## Calculated maximum shift of a host atom and outward shift of the neighbours, manganese vacancies

I computed maximum shift of a host atom and outward shift of the neighbours for 9 manganese vacancies with PBE, using VASP 6.6.1. The results are in the table.

```
crystal  crystal structure                                       defect  max. shift of a host atom (Å)  mean outward shift of neighbours (Å)
MnHgO3    cubic perovskite                 Mn vacancy, cell of 39 atoms                           0.18                                   0.1
MnZnF4                Cmmm                 Mn vacancy, cell of 23 atoms                           0.30                                   0.2
TiMnO3                 R3c                 Mn vacancy, cell of 39 atoms                           0.24                                   0.1
Mg2Mn2N             P4/mmm  Mn vacancy (10-fold site), cell of 29 atoms                           0.08                                   0.0
MnAlAu2            Heusler                 Mn vacancy, cell of 31 atoms                           0.12                                  -0.1
MnHg             CsCl type                 Mn vacancy, cell of 31 atoms                           0.13                                  -0.1
MnB2                P6/mmm                 Mn vacancy, cell of 23 atoms                           0.04                                   0.0
MnGa2O4             spinel                 Mn vacancy, cell of 27 atoms                           0.24                                   0.1
MnCdO2                C2/m                 Mn vacancy, cell of 31 atoms                           0.31                                   0.2
```

Of all entries, the Mn vacancy in MnCdO2 has the largest maximum shift of a host atom (0.31 Å) and the Mn vacancy in MnB2 the smallest (0.04 Å). The maximum shift of a host atom and the outward shift of the neighbours tend to rise together in this table. Compare the Mn vacancy in MnAlAu2 and the Mn vacancy in MnB2. The maximum shift of a host atom of the Mn vacancy in MnAlAu2 is larger (0.12 Å against 0.04 Å), but its outward shift of the neighbours, -0.1 Å, is smaller than that of the Mn vacancy in MnB2, 0.0 Å.